### Calculated volume per atom, density and formation energy of crystals that contain silicon

The volume per atom, density and formation energy of 18 crystals that contain silicon appear in the table that follows. They come from calculations with PBE, carried out in CP2K.

| crystal | volume per atom (Å³) | density (g/cm³) | formation energy (eV/atom) |
|---|---|---|---|
| La2SiGeO7 (Cm) | 15.696 | 4.72 | -2.778 |
| Si2GeSnO8 (Imm2) | 9.708 | 5.35 | -1.903 |
| Hf2SiGeSe2 (P-4m2) | 18.671 | 9.13 | -1.002 |
| NbSi2 (P6_422) | 14.763 | 5.59 | -0.557 |
| ZrRuSi2 (Pmc2_1) | 16.057 | 6.42 | -0.530 |
| PdPtSiGe (P2_1/m) | 16.137 | 10.35 | -0.529 |
| Pd6SiGe2 (P3) | 15.342 | 9.76 | -0.525 |
| ZrTiSiGe (Pmmm) | 17.350 | 5.74 | -0.508 |
| Ni2Ru2Si3Ge (Pm) | 13.365 | 7.40 | -0.474 |
| Ti2TaNbSi8 (Amm2) | 14.747 | 5.58 | -0.438 |
| Al3Mo3Si2Ge (C2) | 14.684 | 6.25 | -0.335 |
| HfV3Si8 (Amm2) | 14.033 | 5.48 | -0.328 |
| CoNi2RuSi8 (P2/m) | 13.710 | 5.07 | -0.327 |
| Si4GeC5 (I-4m2) | 10.825 | 3.76 | -0.127 |
| VW3Si4Ge4 (Imm2) | 14.462 | 9.62 | -0.084 |
| SiGe (Cm) | 22.053 | 3.79 | 0.017 |
| SiGe3 (P3m1) | 22.984 | 4.44 | 0.038 |
| SiSnPb (Cm) | 33.197 | 5.90 | 0.272 |

The largest volume per atom in the table belongs to SiSnPb, at 33.197 Å³, and the smallest to Si2GeSnO8, at 9.708 Å³. In this table there is no clear relation between the volume per atom and the formation energy.

These calculations say nothing about whether each crystal can be made, and a number of them exist only on paper.